Point defects in crystals that contain cadmium: defect formation energy, maximum shift of a host atom and outward shift of the neighbours

Below you will find 11 point defects in crystals that contain cadmium. Their defect formation energy, maximum shift of a host atom and outward shift of the neighbours were computed with PBEsol in VASP.

| crystal | crystal structure | defect | defect formation energy (eV) | max. shift of a host atom (Å) | mean outward shift of neighbours (Å) |
|---|---|---|---|---|---|
| Zn2CdO3 | P6_3mc | Zn vacancy (site 2 of 2), cell of 35 atoms | 5.3 | 0.4 | 0.339 |
| CdRh2Sn | Heusler | Sn vacancy, cell of 31 atoms | 2.4 | 0.1 | 0.085 |
| CdPd5As | P4/mmm | Pd-on-As antisite, cell of 28 atoms | 3.6 | 0.1 | 0.083 |
| Zn3CdHgS5 | R3m | Zn vacancy (site 1 of 3), cell of 29 atoms | 3.9 | 0.3 | -0.037 |
| ZnCdSe2 | P-4m2 | Se vacancy, +3% biaxial strain in the (001) plane, cell of 31 atoms | 2.8 | 0.8 | -0.120 |
| CdS | zinc blende | Cd vacancy, cell of 31 atoms | 2.8 | 0.1 | -0.138 |
| Be3CdSe3S | R3m | Cd vacancy, cell of 31 atoms | 2.7 | 0.2 | -0.235 |
| CdCu2GeSe4 | I-42m | Cd vacancy, cell of 31 atoms | 1.6 | 0.3 | -0.241 |
| ZnCd4Te5 | R3m | Cd vacancy (site 4 of 4), cell of 29 atoms | 2.3 | 0.3 | -0.281 |
| ZnCdHgTe3 | P3m1 | Hg vacancy, cell of 23 atoms | 1.5 | 0.3 | -0.302 |
| Cd2TeSe | R3m | Cd vacancy (next to 1 Se and 3 Te), cell of 27 atoms | 2.3 | 0.4 | -0.364 |

- The defect formation energy ranges from 1.5 eV for the Hg vacancy in ZnCdHgTe3 up to 5.3 eV for the Zn vacancy in Zn2CdO3.
- On the whole, a larger outward shift of the neighbours goes with a higher defect formation energy in this table. Expect some exceptions.
- Compare the Sn vacancy in CdRh2Sn with the Se vacancy in ZnCdSe2: the Sn vacancy in CdRh2Sn has a larger outward shift of the neighbours (0.085 Å versus -0.120 Å), and still its defect formation energy of 2.4 eV is lower than the 2.8 eV of the Se vacancy in ZnCdSe2.
- Taking only the 3 crystals that contain tellurium, the mean defect formation energy comes to 2.0 eV. The rest of the table gives 3.1 eV.

All defects here are neutral. Their energies refer to atoms exchanged with the pure elements.